# Minimum direct gap, ionisation energy and electron affinity across films with (001) faces that contain oxygen

So what we're looking at is minimum direct gap, ionisation energy and electron affinity for 11 films with (001) faces that contain oxygen, all calculated with HSE06@PBE in GPAW 26.7.0. The structures weren't relaxed again. They had been relaxed with PBEsol before.

| crystal | crystal structure | film | minimum direct gap (eV) | ionisation energy (eV) | electron affinity (eV) |
|---|---|---|---|---|---|
| Hf3Si2O10(001) | – | 8 Å, Si at the surface | 5.3 | 8.569 | 3.3 |
| Na2SO4(001) | Fddd | 6.2 Å | 6.5 | 8.384 | 1.9 |
| NbGaO4(001) | C2/m | 12.6 Å | 5.6 | 8.101 | 2.7 |
| LaNbO4(001) | I4_1/a | 5.7 Å | 6.2 | 7.935 | 1.7 |
| TaInO4(001) | – | 8 Å, O at the surface | 4.3 | 7.841 | 3.5 |
| MgGeO3(001) | C2/c | 5.1 Å | 4.7 | 7.740 | 3.2 |
| MgSiO3(001) | C2/c | 9.8 Å | 5.0 | 7.534 | 2.7 |
| Ta2ZnO6(001) | C2 | 5.8 Å | 5.7 | 7.276 | 1.8 |
| BaLaHfBiO6(001) | – | 9 Å, Bi at the surface | 4.3 | 6.351 | 2.1 |
| CaO(001) | rock salt | 11.9 Å | 4.3 | 5.324 | 1.0 |
| SrO(001) | rock salt | 12.8 Å | 3.8 | 4.847 | 1.0 |

If you sort by ionisation energy, you'll see that the minimum direct gap mostly goes up along with it, so a higher ionisation energy tends to come with a larger minimum direct gap. Against the trend, Hf3Si2O10(001) has a higher ionisation energy than LaNbO4(001), 8.569 eV against 7.935 eV, and a minimum direct gap that is smaller, 5.3 eV against 6.2 eV. If you look at LaNbO4(001) and TaInO4(001), the ionisation energy is close, 7.935 eV versus 7.841 eV, but the minimum direct gap is 6.2 eV versus 4.3 eV, which is a clear difference. For minimum direct gap, the two ends are Na2SO4(001) at 6.5 eV and SrO(001) at 3.8 eV.